This table holds calculated band gap and effective hole mass for 8 crystals of space group C2/m. The calculations used LDA as implemented in GPAW 26.7.0. Before these calculations, each structure was relaxed with r2SCAN.

```
crystal    band gap (eV)  hole mass (mₑ)
Li2YScS4             1.5           0.770
Li2ScSbS4            1.1           0.564
Li2ScBiS4            1.5           0.658
Li2ScAsS4            1.5           0.742
LaSc4InN6            0.8           0.567
LiAgBi2I8            0.6           1.109
YSc4InN6             0.7           0.468
ZnSn2O3              1.3           0.828
```

Range of the effective hole mass: from 0.468 mₑ for YSc4InN6 to 1.109 mₑ for LiAgBi2I8. The effective hole mass and the band gap show no consistent connection here.